In this section we compare 13 point defects in crystals that contain chlorine. With PBEsol in VASP 6.6.1, we calculate their gap between filled and empty levels, outward shift of the neighbours and maximum atomic spin moment, which the table lists.

```
crystal    crystal structure                                                                defect  gap between filled and empty levels (eV)  mean outward shift of neighbours (Å)  max. spin moment of an atom (μB)
K2BrCl                  R-3m                                          Cl vacancy, cell of 27 atoms                                     0.117                                  0.05                              0.01
K5ICl4                  R-3m                            Cl vacancy (site 2 of 2), cell of 29 atoms                                     0.101                                  0.05                              0.01
LiCl                    Immm   Cl vacancy, −2% biaxial strain in the (110) plane, cell of 31 atoms                                     1.088                                 −0.04                              0.01
CsCl               CsCl type                                          Cl vacancy, cell of 31 atoms                                     0.404                                  0.02                              0.01
Sr2NCl                  R-3m  Cl vacancy, +1% biaxial strain in the (0001) plane, cell of 27 atoms                                     0.398                                  0.00                              0.02
Na3BrCl2              I4/mmm                                          Cl vacancy, cell of 29 atoms                                     0.166                                  0.02                              0.02
Ba2BrClF2               P4mm                                           F vacancy, cell of 23 atoms                                     0.465                                  0.03                              0.03
La5Pb3Cl            P6_3/mcm                                          Cl vacancy, cell of 35 atoms                                     0.000                                 −0.06                              0.05
Rb2PtCl6               Fm-3m                                          Rb vacancy, cell of 35 atoms                                     0.000                                  0.04                              0.10
Sc2BiClO4             P4/mmm                                          Cl vacancy, cell of 31 atoms                                     0.352                                  0.00                              0.17
Cs2SnCl6               Fm-3m                                          Cl vacancy, cell of 35 atoms                                     0.164                                  0.03                              0.29
Cs2TeCl6               Fm-3m                                   Te-on-Cl antisite, cell of 36 atoms                                     0.000                                 −0.20                              0.41
K2PtCl6                Fm-3m                                          Pt vacancy, cell of 35 atoms                                     0.000                                  0.05                              0.42
```

We find no clear connection between the gap between filled and empty levels and the outward shift of the neighbours of these crystals. Taking the 3 crystals that contain potassium as one group, we obtain a mean outward shift of the neighbours of 0.05 Å. The other crystals give −0.02 Å.